Crystals of space group C2/m: formation energy and effective electron mass

Calculations with PBEsol, run in VASP 6.6.1, supplied the formation energy and effective electron mass of the 11 crystals of space group C2/m collected in the table below.

| crystal | formation energy (eV/atom) | electron mass (mₑ) |
|---|---|---|
| MgHfO3 | -3.241 | 1.56 |
| Ba2Cu2O3 | -1.731 | 0.85 |
| AgSbO2 | -0.859 | 0.72 |
| Sr2CaTeO6 | -2.503 | 0.49 |
| NaLi5Br2Cl4 | -1.787 | 0.41 |
| Hf2Zn2GeO8 | -2.408 | 0.38 |
| Sc6InN7 | -1.752 | 0.34 |
| Mg3MnO4 | -2.421 | 0.34 |
| Mg4SiSnO8 | -2.570 | 0.33 |
| Rb12IBr10Cl | -1.818 | 0.31 |
| Mg3Zn2O5 | -2.252 | 0.28 |

- At one end of the range stands AgSbO2, whose formation energy of -0.859 eV/atom is the highest here. At the other end is MgHfO3, with -3.241 eV/atom.
- Knowing the formation energy of a crystal here says little about its effective electron mass, as the two do not follow each other in any clear way.
- Taken as a group, the 4 crystals that contain magnesium reach an average formation energy of -2.621 eV/atom, whereas the rest average -1.837 eV/atom.